## Calculated defect formation energy and maximum shift of a host atom for point defects in crystals that contain gallium

Below, the defect formation energy and maximum shift of a host atom of 12 point defects in crystals that contain gallium are shown. These values were obtained from SevenNet-l3i5 calculations in SevenNet.

```
crystal	crystal structure	defect	defect formation energy (eV)	max. shift of a host atom (Å)
GaN	wurtzite	N-on-Ga antisite, cell of 36 atoms	7.7	0.21
Al2Ga2GeO8	C2/m	O vacancy (next to 1 Al and 2 Ga), cell of 38 atoms	4.2	0.25
Al5GaP6	P31m	Al vacancy (site 1 of 2), cell of 35 atoms	3.9	0.24
AlGa3P4	P3m1	P vacancy (site 2 of 4), cell of 31 atoms	2.7	0.12
AlGa3Sb3As	R3m	As vacancy, cell of 31 atoms	2.5	1.85
Al5GaAsP5	Pmm2	P-on-Al antisite (next to 4 P), cell of 24 atoms	2.4	0.09
GaSb	zinc blende	Sb vacancy, cell of 31 atoms	1.7	0.79
GaCuHg2Te4	I-4	Te vacancy, cell of 31 atoms	1.6	1.91
Ga3AsN2	Cmc2_1	Ga vacancy (3-fold site), cell of 35 atoms	1.2	0.41
GaInN2	P3m1	In-on-Ga antisite, cell of 36 atoms	0.9	0.16
InGaZnO4	R3m	F interstitial, cell of 29 atoms	-0.1	0.25
Al2Ga2SbAs3	Amm2	As-on-Sb antisite, cell of 48 atoms	-0.7	0.15
```

Of all entries, the maximum shift of a host atom of the Te vacancy in GaCuHg2Te4 is largest (1.91 Å). That of the P-on-Al antisite in Al5GaAsP5 is smallest (0.09 Å). No clear tendency links the maximum shift of a host atom to the defect formation energy in these data.